**Computed surface energy and mean nearest-neighbour distance of selected films with (100) faces that contain oxygen**

Using MACE-MPA-0+D3(BJ) in MACE, I worked out the surface energy and mean nearest-neighbour distance for 16 films with (100) faces that contain oxygen, and these calculated values make up the table below.

| crystal | crystal structure | film | surface energy (J/m²) | mean nearest-neighbour distance (Å) |
|---|---|---|---|---|
| LaBiSe2O(100) | P4/nmm | 8.2 Å | 0.7 | 2.536 |
| BaZrO3(100) | I4/mcm | 6.0 Å | 1.2 | 2.138 |
| In2O3(100) | Pbcn | 12.0 Å | 1.4 | 2.131 |
| CdSnO3(100) | C2/m | 11.6 Å | 0.9 | 2.086 |
| Mg2Zn3O5(100) | C2/m | 13.6 Å | 1.4 | 2.076 |
| Sr2ZrTiO6(100) | I4/m | 8.5 Å | 1.3 | 2.062 |
| ZrO2(100) | P4_2/mnm | 7.4 Å | 1.3 | 2.034 |
| HfO2(100) | rutile | 12.0 Å | 1.5 | 2.034 |
| Ti2O3(100) | Pnma | 3.9 Å | 1.3 | 1.968 |
| ZrTiO4(100) | C2/m | 12.1 Å | 1.0 | 1.931 |
| HfGeO4(100) | Cmmm | 9.9 Å | 1.1 | 1.919 |
| ScGaO3(100) | C2/m | 18.8 Å | 0.8 | 1.897 |
| NaGeNO(100) | Pca2_1 | 8.4 Å | 1.2 | 1.881 |
| MgSiO3(100) | C2/m | 20.8 Å | 1.2 | 1.779 |
| ZnSiO3(100) | C2/m | 5.0 Å | 1.6 | 1.764 |
| Sr2MgB2O6(100) | C2/m | 8.0 Å | 1.3 | 1.664 |

I could not find a clear connection between the surface energy and the mean nearest-neighbour distance in these results. The mean nearest-neighbour distance ranges from 1.664 Å for Sr2MgB2O6(100) up to 2.536 Å for LaBiSe2O(100).